Calculated minimum optical phonon frequencies of crystals that contain zirconium

The table below lists the minimum optical phonon frequencies of 7 crystals that contain zirconium, as calculated with MACE-MPA-0 in MACE. While the other values are calculated, the mean atomic mass is simply obtained from the chemical formula.

```
crystal	min. optical phonon at Γ (cm⁻¹)	mean atomic mass (u)
KZr2BiSe6 (P4/mmm)	-75.7	90
Zr2HfSiO8 (I-4m2)	11.0	43
Ca3ZrHfO7 (I4mm)	-149.1	42
ZrTiGe2O6 (P4/mmm)	-265.4	38
Zr4GeO10 (I4/mmm)	-221.5	40
LaZrAlPbO6 (F-43m)	-186.0	56
BaZr3Pb2O9 (Amm2)	-35.7	65
```

The highest minimum optical phonon frequency in this set belongs to Zr2HfSiO8 (11.0 cm⁻¹), and the lowest minimum optical phonon frequency belongs to ZrTiGe2O6 (-265.4 cm⁻¹). The two properties tend to move together: where the mean atomic mass is higher, the minimum optical phonon frequency is usually higher too. The comparison between KZr2BiSe6 and Zr2HfSiO8 departs from this pattern, since KZr2BiSe6 has the higher mean atomic mass, 90 u against 43 u, while its minimum optical phonon frequency is lower, -75.7 cm⁻¹ against 11.0 cm⁻¹. Frequencies in the table that carry a negative sign are imaginary frequencies, and their presence shows that this form of the structure is not stable. It should be kept in mind that these results do not show whether the crystals can all be made, as some are purely theoretical.